## Comparing volume per atom, longitudinal speed of sound and formation energy across crystals of three elements

The table lists the volume per atom, longitudinal speed of sound and formation energy of 16 crystals of three elements. All values were calculated with PET-OMAD-S in UPET 0.3.1.

```
crystal       structure  volume per atom (Å³)  longitudinal speed of sound (km/s)  formation energy (eV/atom)
HfSnTe4             I-4                 35.75                                 2.1                       −0.19
GeSeS        I2_12_12_1                 24.87                                 3.0                       −0.28
Cd3Pt3Sn2            Pm                 18.95                                 3.1                       −0.29
MgZnTe2           P-4m2                 30.60                                 3.7                       −0.60
MgBeTe4          P2_1/c                 25.21                                 3.9                       −0.30
Zn3GaN            Pm-3m                 14.02                                 4.1                        0.33
LiAlSn     half-Heusler                 21.60                                 4.6                       −0.19
TaSi5Ge6           Pmm2                 21.89                                 4.9                        0.25
Al6CuRu2           C2/m                 13.81                                 6.0                       −0.45
V3Rh12Sb          Im-3m                 13.62                                 6.2                       −0.37
ZrTaC2           P4/mmm                 11.70                                 6.7                       −0.85
NbVC2               R3m                 12.49                                 7.1                        0.12
HfNbB4           P6/mmm                  9.39                                 7.4                       −0.93
Si14GeC           P-42m                 18.65                                 8.0                        0.06
GaAlN2             P3m1                 10.93                                 8.4                       −1.05
ZrAl2B6            R-3m                  9.20                                 9.5                       −0.34
```

ZrAl2B6 has the highest longitudinal speed of sound in the table, at 9.5 km/s. HfSnTe4 has the lowest longitudinal speed of sound, at 2.1 km/s. Crystals with a larger volume per atom mostly have a lower longitudinal speed of sound. This is a trend, not a strict rule. The trend does not hold for Si14GeC and V3Rh12Sb. Si14GeC has a volume per atom of 18.65 Å³ and V3Rh12Sb one of 13.62 Å³. Still, the longitudinal speed of sound of Si14GeC is higher: 8.0 km/s against 6.2 km/s. A similar volume per atom does not mean a similar longitudinal speed of sound. Cd3Pt3Sn2 and Si14GeC have 18.95 Å³ and 18.65 Å³ for volume per atom. For longitudinal speed of sound they have 3.1 km/s and 8.0 km/s.